The table below lists the density, elastic constant C12, elastic constant C44 and transverse speed of sound of 8 crystals with the antifluorite structure, calculated with HSE06 in the unnamed code.

| crystal | density (g/cm³) | C12 (GPa) | C44 (GPa) | transverse speed of sound (km/s) |
|---|---|---|---|---|
| Be2C | 2.499 | 13.35 | 218.82 | 9.97 |
| Zn2Si | 5.116 | 59.77 | 42.21 | 2.57 |
| Zn2Ge | 6.184 | 55.53 | 33.72 | 2.06 |
| In2Rh | 8.757 | 83.72 | 31.56 | 1.91 |
| In2Pd | 8.505 | 68.59 | 27.55 | 1.77 |
| Zn2Sn | 6.285 | 49.45 | 14.46 | 1.21 |
| K2O | 2.391 | 12.76 | 8.78 | 2.43 |
| Rb2O | 3.995 | 8.68 | 3.66 | 1.52 |

Of all entries, In2Rh shows the highest density, 8.757 g/cm³, and K2O the lowest, 2.391 g/cm³. There is a tendency for the elastic constant C12 to increase along with the density: crystals with a higher density mostly have a higher elastic constant C12.

One departure from the trend involves Zn2Sn and Zn2Si: Zn2Sn has the higher density of the two (6.285 g/cm³ versus 5.116 g/cm³) but the lower elastic constant C12 (49.45 GPa versus 59.77 GPa). Replacing one element by the next member of its group raises the density each time: Zn2Si 5.116 g/cm³, Zn2Ge 6.184 g/cm³, Zn2Sn 6.285 g/cm³.